The table gives Fermi velocity and degree of spin polarisation near the Fermi level of 9 crystals of three elements. These are calculated values, obtained with LDA in SIESTA. Geometry relaxation was done with a different method, PBE, before these calculations.

```
crystal           mean Fermi velocity (×10⁵ m/s)  degree of spin polarisation (%)
Co2AgRu (P3m1)                             3.050                             4.86
Co2AgIr (P3m1)                             3.183                             8.85
TiFe2Mo (P4/mmm)                           2.844                            40.61
AlCoCu2 (R3m)                              3.046                            44.51
FeHgPt2 (P4/mmm)                           4.520                            51.11
FeCoNi2 (Pmm2)                             2.690                            62.77
FeCoNi (P3m1)                              2.353                            65.54
Co2PdPt (Pmmm)                             2.816                            71.86
CoNi2Cu (Cmmm)                             2.200                            72.42
```

The degree of spin polarisation near the Fermi level of CoNi2Cu is the highest in the set (72.42 %). The degree of spin polarisation near the Fermi level of Co2AgRu is the lowest (4.86 %). Sorting by degree of spin polarisation near the Fermi level roughly reverses the order by Fermi velocity. A higher degree of spin polarisation near the Fermi level mostly means a lower Fermi velocity. The trend fails for FeHgPt2 and Co2AgRu. Of the two, FeHgPt2 has the higher degree of spin polarisation near the Fermi level, at 51.11 % against 4.86 %. Yet its Fermi velocity of 4.520 ×10⁵ m/s is higher than the 3.050 ×10⁵ m/s of Co2AgRu.